# Point defects in crystals that contain aluminium: gap between filled and empty levels, defect formation energy, outward shift of the neighbours and maximum shift of a host atom from calculation

The table below lists the gap between filled and empty levels, defect formation energy, outward shift of the neighbours and maximum shift of a host atom of 13 point defects in crystals that contain aluminium, all calculated with r2SCAN in the unnamed code.

```
crystal       crystal structure                                                    defect  gap between filled and empty levels (eV)  defect formation energy (eV)  mean outward shift of neighbours (Å)  max. shift of a host atom (Å)
Al2In2Sb3As                  Pm         Al-on-In antisite (site 4 of 4), cell of 32 atoms                                     0.591                         −0.18                                  −0.1                            0.1
AlGa7As8                     Pm         As-on-Ga antisite (site 5 of 5), cell of 32 atoms                                     0.470                          2.37                                   0.1                            0.2
Al2In2PN3                    Cm                               P vacancy, cell of 31 atoms                                     0.000                          2.63                                  −0.1                            0.5
AlGa2As2N                    Pm               Al vacancy (next to 4 As), cell of 23 atoms                                     0.000                          2.87                                  −0.3                            0.5
AlGaIn2N4                    Pm                 N vacancy (site 3 of 4), cell of 31 atoms                                     0.000                          3.02                                   0.0                            0.3
AlGaO3                      R32                       Ga-on-Al antisite, cell of 40 atoms                                     4.847                          3.11                                   0.1                            0.1
Y3Al2GaIn2N8                 Cm  N vacancy (next to 2 Al, 1 Ga and 3 Y), cell of 31 atoms                                     0.000                          3.80                                   0.0                            0.3
GaAlN2                      R3m       N vacancy (next to 3 Al and 1 Ga), cell of 27 atoms                                     0.491                          5.82                                   0.0                            0.1
Al2Ga2SnO8                 C2/m                 O vacancy (site 3 of 4), cell of 38 atoms                                     2.384                          6.32                                  −0.2                            0.2
TaAlO4                     Pbcn       O vacancy (next to 1 Al and 2 Ta), cell of 47 atoms                                     0.817                          6.98                                   0.0                            0.1
Hf2AlPt2Sb                I-42d                       Hf-on-Pt antisite, cell of 24 atoms                                     0.000                          7.09                                   0.1                            0.5
YAlGa4N6                     Cm                Ga vacancy (site 2 of 2), cell of 35 atoms                                     0.800                          7.49                                   0.1                            0.2
MgAl2O4                  spinel                              Mg vacancy, cell of 27 atoms                                     0.404                          9.28                                   0.1                            0.1
```

On average, crystals that contain oxygen (4 of them) show a gap between filled and empty levels of 2.113 eV, and the others one of 0.261 eV. There is a general tendency for the gap between filled and empty levels to be smaller where the maximum shift of a host atom is larger.

Compared with the N vacancy in GaAlN2, the O vacancy in Al2Ga2SnO8 has a larger maximum shift of a host atom (0.2 Å vs. 0.1 Å) and still a larger gap between filled and empty levels (2.384 eV vs. 0.491 eV), contrary to the trend. A further counterexample is given by the Ga vacancy in YAlGa4N6 relative to the Mg vacancy in MgAl2O4. Here the larger maximum shift of a host atom belongs to the Ga vacancy in YAlGa4N6 (0.2 Å vs. 0.1 Å), and yet the Ga vacancy in YAlGa4N6 has a larger gap between filled and empty levels, 0.800 eV as opposed to 0.404 eV.

In these calculations the defects carry no charge, and the energies are referenced to the pure elements, with which atoms are exchanged.